Minimum direct gaps across crystals that contain titanium

Here are 9 crystals that contain titanium. Their minimum direct gaps were calculated with LDA in SIESTA 5.4.2. Relaxation was done separately, with PBE+D3(BJ). The mean atomic mass needs no calculation, just the formula.

```
crystal     structure  mean atomic mass (u)  minimum direct gap (eV)
TiPtS4           P2/m                 61.86                     0.30
HfTi3N4Cl4       Cmm2                 43.33                     0.73
Zr3TiSe8         Pmm2                 79.44                     0.46
TiCu2P2Cl2       Fmm2                 43.97                     0.59
TiSn2S6         P-3m1                 53.07                     0.48
TiZnBi2O6        P4mm                 62.72                     2.23
HfTiI8             P2                124.16                     1.04
Li2TiWF12        R-3m                 29.60                     2.48
TiHgBi2O6        P4mm                 76.24                     2.06
```

I see no consistent link between the mean atomic mass and the minimum direct gap in these data. Li2TiWF12 tops the table in minimum direct gap with 2.48 eV, while TiPtS4 sits at the bottom with 0.30 eV. With almost equal mean atomic mass (61.86 u and 62.72 u), TiPtS4 and TiZnBi2O6 still differ clearly in minimum direct gap (0.30 eV and 2.23 eV).